We calculated the band gaps for 8 crystals of space group P3m1 that contain oxygen with WC in Quantum ESPRESSO 7.5, and the results are listed below. A different method, PBE, was used earlier to relax the crystal structures. The mean atomic mass only depends on which atoms are in the formula, so it is not part of the calculated results.

```
crystal     band gap (eV)  mean atomic mass (u)
MgMnO2                0.0                  27.8
NaLiNbO2              0.0                  31.0
LaAlO3                2.0                  42.8
Ba2Ti3PbO9            2.6                  51.3
La2LuYO6              3.4                  63.8
LaLuY2O6              3.9                  58.8
LaYO3                 3.9                  55.2
LaLuO3                4.1                  72.4
```

- There is a tendency here: a higher mean atomic mass usually goes along with a larger band gap.
- La2LuYO6 and LaYO3 go against this. With 63.8 u, La2LuYO6 has the higher mean atomic mass (for LaYO3 it is 55.2 u), but the band gap of La2LuYO6, 3.4 eV, is smaller than that of LaYO3, 3.9 eV.
- If you take only the 5 crystals that contain lanthanum, their band gap averages 3.5 eV, compared with 0.9 eV for the rest.